## Point defects in crystals that contain platinum: change in volume per atom, density of states near the Fermi level and distance to the site's neighbours

Below are change in volume per atom, density of states near the Fermi level and distance to the site's neighbours of 19 point defects in crystals that contain platinum. All values were calculated with PBEsol using VASP.

| crystal | crystal structure | defect | change in volume (%) | DOS within 0.4 eV of the Fermi level (states/eV per atom) | mean distance to neighbours (Å) |
|---|---|---|---|---|---|
| NiPtIr2Si4 | Pm | Zn-doped, cell of 32 atoms | -0.4 | 0.2 | 2.583 |
| AlPtMo6 | Pm-3 | Cu-doped, cell of 32 atoms | -0.7 | 0.7 | 2.739 |
| Al3Pt5 | Pbam | Zn-doped, cell of 32 atoms | -0.2 | 0.2 | 2.732 |
| LuPtBi | half-Heusler | 12.5% Ni | -1.4 | 0.1 | 2.785 |
| PtBi | NiAs type | 12.5% Sn | -1.4 | 0.4 | 2.759 |
| PtIr | Pmmn | Au-doped, cell of 32 atoms | 0.4 | 1.2 | 2.772 |
| PdPt3Si2Ge2 | Pm | 12.5% Ga | -0.3 | 0.3 | 2.642 |
| Pt3Ru5 | P-6m2 | 8.33% Au | 0.4 | 1.0 | 2.766 |
| Fe3Pt | Cu3Au type | 8.33% Mn | 0.8 | 1.2 | 2.615 |
| Pt5Rh3 | I4/mmm | Ag-doped, cell of 32 atoms | 0.3 | 1.5 | 2.749 |
| Fe3Pd3Pt2 | P-4m2 | 12.5% Zn | -0.4 | 0.9 | 2.685 |
| Pt2SiGe | P2_1/m | 6.25% Zn | 0.3 | 0.3 | 2.723 |
| Ni3Pt | R-3m | 16.7% Pd | 4.2 | 1.5 | 2.615 |
| PtRhRu2 | P3m1 | 25% Co | -2.1 | 1.2 | 2.627 |
| Al4Ni3Pt | Cmmm | Zn-doped, cell of 32 atoms | -0.1 | 0.3 | 2.730 |
| Al3Cu3AgPt5 | P2/m | 20% Au | 1.7 | 0.3 | 2.747 |
| HgPtSn | half-Heusler | Zn-doped, cell of 24 atoms | 0.3 | 0.4 | 2.784 |
| Pt4Si3Ge | P2_1/m | 12.5% Ag | 1.5 | 0.3 | 2.741 |
| PtRuO4 | Cmmm | Cl-doped, cell of 24 atoms | 4.2 | 0.6 | 2.199 |

Knowing the change in volume per atom of an entry says little about its distance to the site's neighbours in this table. 3 entries contain ruthenium. Their distance to the site's neighbours averages 2.531 Å, compared with 2.713 Å for the others. LuPtBi with 12.5% Ni has the largest distance to the site's neighbours in the table, 2.785 Å, and Cl-doped PtRuO4 the smallest, 2.199 Å.